This page collects calculated volume per atom and density for 10 crystals that contain chlorine. The calculations were carried out in VASP 6.6.1 at the PBE level.

| crystal | volume per atom (Å³) | density (g/cm³) |
|---|---|---|
| Li6NCl3 (I4/m) | 15.8 | 1.70 |
| K5BrCl4 (R-3m) | 33.5 | 2.07 |
| AlCl3 (Cmcm) | 24.5 | 2.26 |
| Cs4NbBiCl12 (R-3m) | 36.8 | 3.15 |
| LaYCl6 (P-6) | 25.8 | 3.54 |
| Ba3SrCl4O2 (Cm) | 29.3 | 3.82 |
| LaCuNCl (R3m) | 23.4 | 4.46 |
| Cu2ICl (Pmc2_1) | 23.9 | 5.02 |
| InAuAsCl (Pmn2_1) | 24.6 | 7.14 |
| AuTe2Cl (Cmcm) | 28.3 | 7.15 |

The volume per atom cannot be told from the density here, since no clear relation between the two is found. The density of a crystal equals its mean atomic mass over its volume per atom. If the mass is given in u and the volume in Å³, a factor of 1.6605 converts the result to g/cm³. For AuTe2Cl, a density of 7.15 g/cm³ is calculated, which is the highest in the table. The lowest density is that of Li6NCl3, 1.70 g/cm³.